### Table of crystals that contain copper with elastic constant C44, Debye temperature and Young's modulus

We calculate elastic constant C44, Debye temperature and Young's modulus for 7 crystals that contain copper with MACE-MPA-0, running MACE, and list the results below.

```
crystal    structure  C44 (GPa)  elastic Debye temperature (K)  Young's modulus (GPa)
Ga4CdCuO8      F-43m         71                            426                    134
FeCu7          Fm-3m         78                            335                    122
Al2Ni2Cu        P3m1         49                            433                    144
MgAl4CuO8      F-43m        118                            727                    223
Tl2CuAgS4        I-4         21                            178                     39
CuPtRuMo9       P4mm         53                            236                     95
CuAu7          Fm-3m         30                            148                     63
```

The table shows the Young's modulus mostly following the Debye temperature: higher Debye temperature, higher Young's modulus. Compare Tl2CuAgS4 with CuAu7: the Debye temperature of Tl2CuAgS4 is higher (178 K against 148 K), and still its Young's modulus is lower, at 39 GPa against 63 GPa.